**Density and Young's modulus of crystals of space group Cmmm that contain antimony**

Here are 8 crystals of space group Cmmm that contain antimony. The columns show density and Young's modulus. These are calculated values. The method is MACE-MPA-0, and the program is MACE 0.3.16.

```
crystal	density (g/cm³)	Young's modulus (GPa)
K3TaSb2O9	5.81	254.5
ScSbO4	5.19	214.9
MgSb2O6	5.70	212.4
BiSbO4	7.41	151.2
TaSbO4	7.20	140.7
BiSbS2O2	6.00	79.5
Sr4BiSb	4.88	44.0
Ba4BiSb	5.46	29.8
```

BiSbO4 has the highest density in the table, at 7.41 g/cm³. Sr4BiSb has the lowest, at 4.88 g/cm³. Sort the crystals by Young's modulus. The density then shows no clear order.